This page collects the calculated volume per atom and density of 11 crystals of space group R3, obtained with vdW-DF-cx in SIESTA.

| crystal | volume per atom (Å³) | density (g/cm³) |
|---|---|---|
| GaIn3O6 | 12.192 | 6.95 |
| LaYScAlO6 | 12.400 | 5.30 |
| Mg2SiGeSe6 | 22.526 | 4.59 |
| Ag3SCl | 21.261 | 6.11 |
| Sc2GaInO6 | 11.629 | 5.29 |
| KLiNb2O6 | 12.324 | 4.42 |
| Ru4Ge3Sn | 15.202 | 10.12 |
| Al3GaO6 | 9.003 | 4.55 |
| MgCdGeSnO6 | 11.363 | 6.20 |
| Ga6AsP5 | 21.276 | 4.22 |
| Co4Si3Ge | 11.103 | 7.34 |

The volume per atom ranges from 9.003 Å³ for Al3GaO6 to 22.526 Å³ for Mg2SiGeSe6. No clear trend connects density with volume per atom in this table. The density follows from the mean atomic mass over the volume per atom, in u per Å³, times 1.6605 for g/cm³. The 6 crystals that contain oxygen have a mean volume per atom of 11.485 Å³, the others one of 18.274 Å³.